**Results for crystals that contain zinc: density, mean nearest-neighbour distance and formation energy**

Calculated density, mean nearest-neighbour distance and formation energy are given for 12 crystals that contain zinc. The calculations used WC and were run in SIESTA. The column of mean atomic mass is included for reference and is determined by composition alone.

| crystal | structure | density (g/cm³) | mean nearest-neighbour distance (Å) | formation energy (eV/atom) | mean atomic mass (u) |
|---|---|---|---|---|---|
| ZnCd5Te6 | P31m | 5.90 | 2.725 | −0.254 | 116.1 |
| K2ZnCdBi2 | P-6m2 | 5.45 | 3.106 | −0.228 | 112.3 |
| Zn2PdPt | Pmmm | 12.94 | 2.641 | −0.573 | 108.1 |
| Zn2Cd2Te3Se | Pmm2 | 5.67 | 2.619 | −0.348 | 102.2 |
| MgZn2CdTe4 | P3m1 | 5.14 | 2.698 | −0.408 | 97.2 |
| Zn3HgTe2S2 | P3m1 | 6.01 | 2.452 | −0.402 | 89.5 |
| ZnCd2HgS4 | P1 | 5.54 | 2.415 | −0.673 | 77.4 |
| ZnCdSeS | P3m1 | 5.03 | 2.453 | −0.606 | 72.2 |
| Zn2SeS | R-3m | 5.78 | 2.568 | −0.535 | 60.4 |
| Zn3SeS2 | P3m1 | 4.53 | 2.354 | −0.729 | 56.5 |
| Mg2ZnAs2 | P3m1 | 4.39 | 2.622 | −0.482 | 52.8 |
| HfZn2SnO6 | R3 | 7.57 | 2.016 | −2.159 | 52.4 |

- The largest mean nearest-neighbour distance in the table belongs to K2ZnCdBi2 (3.106 Å), the smallest to HfZn2SnO6 (2.016 Å).
- A higher formation energy mostly goes with a larger mean nearest-neighbour distance in this set.
- The tendency does not hold for Zn3HgTe2S2 compared with Zn2PdPt. With a higher formation energy (−0.402 eV/atom, against −0.573 eV/atom for Zn2PdPt), Zn3HgTe2S2 has a smaller mean nearest-neighbour distance, 2.452 Å against 2.641 Å.
- Another case: with formation energy values of −0.348 eV/atom for Zn2Cd2Te3Se and −0.408 eV/atom for MgZn2CdTe4, Zn2Cd2Te3Se has the higher formation energy, while its mean nearest-neighbour distance of 2.619 Å is smaller than the value of 2.698 Å found for MgZn2CdTe4.